Using CP2K with PBEsol, the maximum zone-centre phonon frequency without LO shift and lattice parameter a were calculated for 6 crystals with the Heusler structure that contain tin, and the results are gathered in the table.

\begin{tabular}{lrr}
\hline
crystal & max. phonon at Γ, no LO shift (cm⁻¹) & a (Å) \\
\hline
HfPt2Sn & 147.05 & 6.6211 \\
LiPd2Sn & 342.31 & 6.3314 \\
Ni2AgSn & 201.39 & 6.1481 \\
LiCo2Sn & 419.69 & 5.9196 \\
Ni2AuSn & 195.22 & 6.1535 \\
HfAu2Sn & 119.80 & 6.8010 \\
\hline
\end{tabular}

The maximum zone-centre phonon frequency without LO shift and the lattice parameter a tend to run counter to each other, with a higher maximum zone-centre phonon frequency without LO shift generally accompanied by a smaller lattice parameter a. Still, there are departures from the trend, such as LiPd2Sn and Ni2AgSn. Here LiPd2Sn has the higher maximum zone-centre phonon frequency without LO shift, at 342.31 cm⁻¹ against 201.39 cm⁻¹, while its lattice parameter a is larger, at 6.3314 Å against 6.1481 Å.